The table below lists 6 films with (11-20) faces with their maximum atomic spin moment and surface energy, all calculated with PBE in GPAW.

```
crystal         crystal structure   film  max. spin moment of an atom (μB)  surface energy (J/m²)
MnZnTeO(11-20)               P3m1  5.9 Å                               4.3                 -0.003
MnBi(11-20)             NiAs type  8.6 Å                               3.6                  0.726
FeSe(11-20)             NiAs type  5.7 Å                               2.3                  0.606
MnCdTe2(11-20)              P-3m1  8.5 Å                               4.2                  0.175
CoRh(11-20)               WC type  5.3 Å                               2.1                  2.284
CrAuO2(11-20)                R-3m  7.6 Å                               2.7                  1.183
```

The surface energy is highest for CoRh(11-20) (2.284 J/m²) and lowest for MnZnTeO(11-20) (-0.003 J/m²). On the whole, the maximum atomic spin moment goes down as the surface energy goes up: where the surface energy is higher, the maximum atomic spin moment is mostly smaller.

The trend does not hold for MnBi(11-20) and FeSe(11-20). The surface energy is 0.726 J/m² for MnBi(11-20) and 0.606 J/m² for FeSe(11-20), while the maximum atomic spin moment is 3.6 μB for MnBi(11-20), which is larger than the 2.3 μB of FeSe(11-20). If we take only the 3 crystals that contain manganese, the mean surface energy is 0.299 J/m². For the rest it is 1.358 J/m².